The table below lists the band gap and effective hole mass of 12 crystals of space group P6_3mc, calculated with PBEsol in GPAW 26.7.0. The mean atomic mass column needs no calculation of the crystal. The formula fixes it.

```
crystal	mean atomic mass (u)	band gap (eV)	hole mass (mₑ)
Si2PbC3	49.9	0.430	0.50
CaAlBiO	73.0	0.699	0.19
NaLi2Sb	39.7	0.797	0.38
KSnP	62.9	0.890	0.39
MgZnTe2	86.2	1.293	0.28
CaAlSbO	51.2	1.325	0.29
CuTeCN	54.3	1.377	0.34
CaAlAsO	39.5	2.024	0.32
ZnS	48.7	2.122	0.39
CaAlPO	28.5	2.247	0.41
ZnBeS2	34.6	2.712	0.54
MgS	28.2	3.319	0.75
```

The largest effective hole mass in the table belongs to MgS (0.75 mₑ), the smallest to CaAlBiO (0.19 mₑ). There is a clear tendency in the table. Crystals whose effective hole mass is larger usually have a mean atomic mass that is lower. CaAlAsO and KSnP break the rule: KSnP has a larger effective hole mass (0.39 mₑ against 0.32 mₑ) and still a higher mean atomic mass (62.9 u against 39.5 u). Si2PbC3 and NaLi2Sb also break the trend. Of the two, Si2PbC3 has the larger effective hole mass, 0.50 mₑ compared with 0.38 mₑ, yet its mean atomic mass, 49.9 u, is higher than that of NaLi2Sb, 39.7 u. The 3 crystals that contain sulfur have a mean effective hole mass of 0.56 mₑ, the others one of 0.34 mₑ. A series in which one element moves down its group shows the effective hole mass decreasing at every step: CaAlPO 0.41 mₑ, CaAlAsO 0.32 mₑ, CaAlSbO 0.29 mₑ, CaAlBiO 0.19 mₑ.